Crystals that contain copper, net spin moment per atom, density, degree of spin polarisation near the Fermi level and volume per atom from calculation

The table lists the net spin moment per atom, density, degree of spin polarisation near the Fermi level and volume per atom of 6 crystals that contain copper, calculated with PBEsol in VASP 6.6.1.

| crystal | net moment per atom (μB) | density (g/cm³) | degree of spin polarisation (%) | volume per atom (Å³) |
|---|---|---|---|---|
| Co4NiCu2Ir (P2/m) | 0.928 | 11.334 | 59.2 | 11.24 |
| CoCuAg2 (P4mm) | 0.408 | 10.159 | 71.0 | 13.82 |
| SrGdCuO4 (I4mm) | 1.000 | 7.183 | 0.5 | 12.30 |
| Ti2Cu3 (P4/nmm) | 0.062 | 7.142 | 5.5 | 13.32 |
| Ba2CuTeO6 (I4/mmm) | 0.098 | 6.927 | 59.8 | 13.47 |
| MgCd2CuO4 (R3m) | 0.067 | 5.689 | 45.8 | 13.74 |

Crystals with a larger net spin moment per atom tend to have a higher density. SrGdCuO4 deviates from this trend: its net spin moment per atom (1.000 μB) exceeds that of Co4NiCu2Ir (0.928 μB), yet its density (7.183 g/cm³) is lower than that of Co4NiCu2Ir (11.334 g/cm³). SrGdCuO4 has the largest net spin moment per atom in the table (1.000 μB), and Ti2Cu3 has the smallest net spin moment per atom (0.062 μB).

Such calculations give no indication of whether every crystal here can be made. Some are hypothetical.